# Crystals that contain barium: band gap and effective hole mass

This table gives band gap and effective hole mass for 8 crystals that contain barium. Calculations done in VASP 6.6.1 at the RPBE level. Geometry came from an earlier relaxation with PBEsol, not with the method used here. Not computed: mean atomic mass. It is fixed by the formula. Expect the RPBE band gaps to be smaller than measured ones, as they usually are.

```
crystal,structure,band gap (eV),mean atomic mass (u),hole mass (mₑ)
BaInAs,P3m1,0.535,109.0,0.253
BaCa2As2,Cmc2_1,0.722,73.5,0.402
Ba3Nb2PbO9,P6_3/mmc,2.724,63.3,0.940
BaSrNb4O12,P2/m,3.668,43.8,1.226
Ba10P5Br4Cl,R-3m,1.267,94.2,1.840
BaSrAs4O12,P2/m,3.518,39.8,2.474
Ba3CaNb2O9,P6_3/mmc,3.284,52.1,2.671
BaSrP4O12,P2/m,5.514,30.0,2.872
```

Where the band gap is larger, the effective hole mass is mostly larger as well. Compare BaSrNb4O12 and Ba3CaNb2O9. BaSrNb4O12 has the larger band gap, 3.668 eV against 3.284 eV. But its effective hole mass is smaller, 1.226 mₑ against 2.671 mₑ. BaSrP4O12 has the largest effective hole mass in the table, 2.872 mₑ. BaInAs has the smallest, 0.253 mₑ.